# Calculated maximum atomic spin moment, density of states near the Fermi level and change in volume per atom for point defects in crystals that contain iron

The table lists maximum atomic spin moment, density of states near the Fermi level and change in volume per atom for 11 point defects in crystals that contain iron. All values were calculated with PBE in VASP.

| crystal | crystal structure | defect | max. spin moment of an atom (μB) | DOS within 0.4 eV of the Fermi level (states/eV per atom) | change in volume (%) |
|---|---|---|---|---|---|
| Li2FeTe2 | P-4m2 | 25% W | 3.1 | 0.54 | 0.24 |
| HfFe2 | cubic Laves | 6.25% Mn | 1.9 | 0.84 | -0.10 |
| Fe3N | P6_322 | C-doped, cell of 24 atoms | 2.1 | 0.85 | 0.12 |
| FeNiPt2 | P4/mmm | 25% Cu | 3.1 | 0.86 | -0.49 |
| Fe | bcc | 6.25% Ni | 2.4 | 0.92 | 1.59 |
| FeCo2Ni | P4/mmm | 25% Zn | 2.6 | 0.92 | 1.25 |
| LuFe2 | cubic Laves | Ru-doped, cell of 24 atoms | 1.9 | 0.93 | 1.14 |
| FeNiPt | P3m1 | 25% Co, −1% biaxial strain in the (0001) plane | 2.9 | 0.96 | -0.36 |
| Fe3Co5 | Pmm2 | 8.33% Ru | 2.7 | 0.97 | 0.93 |
| Fe2Ni2PdPt3 | Cmmm | 25% Co | 3.2 | 1.06 | -0.56 |
| FeNi4Ru3 | R-3m | 6.25% Co | 2.6 | 1.42 | 0.07 |

The highest density of states near the Fermi level belongs to FeNi4Ru3 with 6.25% Co, at 1.42 states/eV per atom. The lowest belongs to Li2FeTe2 with 25% W, at 0.54 states/eV per atom. The density of states near the Fermi level and the maximum atomic spin moment show no clear relation in this table.